## Point defects in crystals that contain sulfur compared by distance to the site's neighbours and change in volume per atom

We calculated the distance to the site's neighbours and change in volume per atom of 12 point defects in crystals that contain sulfur with PET-OMat-S, running the calculations in UPET. The table gathers the results.

| crystal | crystal structure | defect | mean distance to neighbours (Å) | change in volume (%) |
|---|---|---|---|---|
| GeSnTeS | R3m | 14.3% P | 2.80 | -1.353 |
| MgHgS2 | P3m1 | 11.1% Ga | 2.33 | -1.298 |
| AlCuS2 | I-42d | Si-doped, cell of 32 atoms | 2.19 | -0.661 |
| Sn2SeS3 | Ima2 | P-doped, cell of 24 atoms | 2.61 | -0.351 |
| Zn2Cd2SiGeS8 | C2/m | Al-doped, cell of 56 atoms | 2.47 | -0.213 |
| Co2NiS4 | spinel | 12.5% P | 2.24 | -0.145 |
| SnS2 | I4_1/amd | Ta-doped, cell of 24 atoms | 2.48 | -0.044 |
| Sn4Pb2Se3S3 | Pm | 25% Sb | 2.95 | -0.039 |
| PtS | P4_2/mmc | Pd-doped, cell of 32 atoms | 2.34 | 0.103 |
| ReMoTe2S2 | Imm2 | 6.25% Sb | 2.68 | 0.556 |
| CdAg2SiS4 | Pmn2_1 | Cl-doped, cell of 32 atoms | 2.13 | 1.720 |
| CoSbS | Pmn2_1 | Ga-doped, cell of 24 atoms | 2.60 | 3.789 |

Start by finding the ends of the range. Sn4Pb2Se3S3 with 25% Sb has the largest distance to the site's neighbours in the table, 2.95 Å, and Cl-doped CdAg2SiS4 has the smallest distance to the site's neighbours, 2.13 Å. The change in volume per atom and the distance to the site's neighbours do not follow each other in any clear way across these crystals. Group the crystals by whether they contain tin. The 4 that do have a mean distance to the site's neighbours of 2.71 Å, the others one of 2.37 Å.